### Volume per atom and elastic constant C44 of crystals of two elements

This entry collects the volume per atom and elastic constant C44 of 19 crystals of two elements. All values come from MACE-MPA-0 calculations run in MACE.

| crystal | volume per atom (Å³) | C44 (GPa) |
|---|---|---|
| In5Ag (P4/mmm) | 25.3 | 2.6 |
| HgSe (wurtzite) | 31.1 | 11.2 |
| Ni2Ru3 (P-3m1) | 13.9 | 14.6 |
| GeSe2 (I-42d) | 28.8 | 17.1 |
| InAs (wurtzite) | 29.7 | 19.8 |
| Ge3C (P-6m2) | 18.3 | 25.9 |
| Si5Sn (P3m1) | 22.8 | 30.8 |
| V7Rh (Im-3m) | 13.5 | 50.6 |
| Ni5Sn (R32) | 12.3 | 52.6 |
| Pt3Sn (Cu3Au type) | 16.7 | 55.8 |
| GaPt7 (Fm-3m) | 15.5 | 79.8 |
| GdPt3 (Cu3Au type) | 18.0 | 81.6 |
| Nb3Ni4 (I4/mmm) | 14.1 | 81.7 |
| FeCu3 (Cu3Au type) | 12.2 | 84.0 |
| Fe3Pt (Cu3Au type) | 13.1 | 90.8 |
| TaFe3 (Cu3Au type) | 12.6 | 100.2 |
| VAl3 (I4/mmm) | 14.2 | 100.3 |
| HoB2 (P6/mmm) | 11.7 | 132.6 |
| Rh8Mo (I4/mmm) | 14.4 | 179.9 |

- Of the crystals in the table, HgSe has the largest volume per atom, at 31.1 Å³, and HoB2 has the smallest, at 11.7 Å³.
- Sorting the table by elastic constant C44 shows the volume per atom changing in the opposite direction in most cases, if not in all.
- Not every pair follows it, however. For Rh8Mo the elastic constant C44 is 179.9 GPa and for Ni5Sn it is 52.6 GPa, so Rh8Mo has the higher elastic constant C44, but its volume per atom of 14.4 Å³ is larger than the 12.3 Å³ found for Ni5Sn.
- Taking only the 3 crystals that contain iron, the volume per atom averages 12.6 Å³, whereas the others average 18.8 Å³.